### Table of maximum instantaneous d-shell moment and Sommerfeld coefficient for crystals that contain oxygen

For 13 crystals that contain oxygen, we calculated the maximum instantaneous d-shell moment and Sommerfeld coefficient with PBEsol+DMFT, running w2dynamics. Here is what came out. The crystal structures were relaxed beforehand with r2SCAN. The DMFT results are for the paramagnetic state at 600 K.

```
crystal	structure	max. instantaneous moment of a d shell (μB)	Sommerfeld coefficient γ (mJ/(K²·mol of atoms))
Co2CuPtO4	P2/c	1.045	0.47
Ca3V2O7	I4/mmm	1.569	1.19
Sr2Cu3O5	Cmmm	0.907	1.04
AlMoO4	Cmmm	1.579	0.82
SrRuO3	I4/mcm	1.845	7.83
Ba3TiTa2O9	P-3m1	1.374	1.00
VGaO2	R-3m	1.872	3.24
BaMo2O6	P-31m	1.659	4.15
SrRu2O6	P-31m	1.865	1.06
Ca3HfMoO7	I4mm	1.893	1.39
Ti4C3O	Cmmm	1.500	0.75
La2CuO4	I4/mmm	0.727	0.38
SrLaTi2O6	I-42m	1.264	1.14
```

The Sommerfeld coefficient ranges from 0.38 mJ/(K²·mol of atoms) for La2CuO4 up to 7.83 mJ/(K²·mol of atoms) for SrRuO3. On the whole, the maximum instantaneous d-shell moment follows the Sommerfeld coefficient upward, although some crystals may not fit the trend. The trend does not hold for SrLaTi2O6 compared with AlMoO4. With 1.14 mJ/(K²·mol of atoms) against 0.82 mJ/(K²·mol of atoms), SrLaTi2O6 has the larger Sommerfeld coefficient, but its maximum instantaneous d-shell moment of 1.264 μB is smaller than that of AlMoO4, which is 1.579 μB. The Sommerfeld coefficient barely separates Sr2Cu3O5 from SrRu2O6, at 1.04 mJ/(K²·mol of atoms) and 1.06 mJ/(K²·mol of atoms), while the maximum instantaneous d-shell moment does, at 0.907 μB and 1.865 μB.